## Crystals that contain arsenic: calculated effective hole mass, band gap, transverse speed of sound and Poisson's ratio

For this exercise we took 9 crystals that contain arsenic and calculated their effective hole mass, band gap, transverse speed of sound and Poisson's ratio with PBE, using GPAW. The results are in the table. We should add that not every crystal in this list is known to be makeable. Calculations like ours do not show this, and some of the crystals exist only on paper.

| crystal | structure | hole mass (mₑ) | band gap (eV) | transverse speed of sound (km/s) | Poisson's ratio |
|---|---|---|---|---|---|
| CdPb2As2 | Cmc2_1 | 0.258 | 0.41 | 1.276 | 0.341 |
| Na3AsSe4 | P-42_1c | 0.808 | 0.53 | 1.401 | 0.333 |
| Na4Ag2SbAs | Amm2 | 0.412 | 0.65 | 1.868 | 0.267 |
| Li4Zn3CdAs4 | P-43m | 0.080 | 0.34 | 2.789 | 0.217 |
| Ga3BAs4 | P-43m | 0.109 | 0.53 | 3.090 | 0.232 |
| ZrCoAs | half-Heusler | 1.220 | 1.22 | 3.309 | 0.271 |
| AlBSbAs | P3m1 | 0.231 | 0.59 | 3.393 | 0.219 |
| Be2SiGeAs4 | I-4 | 0.190 | 0.59 | 3.526 | 0.203 |
| Al2GaAsP2 | I-4m2 | 0.253 | 1.60 | 3.693 | 0.253 |

Next we compared the effective hole mass with the Poisson's ratio. Crystals with a larger effective hole mass mostly had a higher Poisson's ratio as well, though not in every case. The trend did not hold for every pair. ZrCoAs had the larger effective hole mass (1.220 mₑ against 0.258 mₑ), yet its Poisson's ratio (0.271) was lower than that of CdPb2As2 (0.341). Of all the crystals, CdPb2As2 had the highest Poisson's ratio (0.341), while Be2SiGeAs4 had the lowest (0.203). A close look at CdPb2As2 and Al2GaAsP2 was useful. Their effective hole mass was almost equal, 0.258 mₑ and 0.253 mₑ, yet the Poisson's ratio was 0.341 for CdPb2As2 and 0.253 for Al2GaAsP2.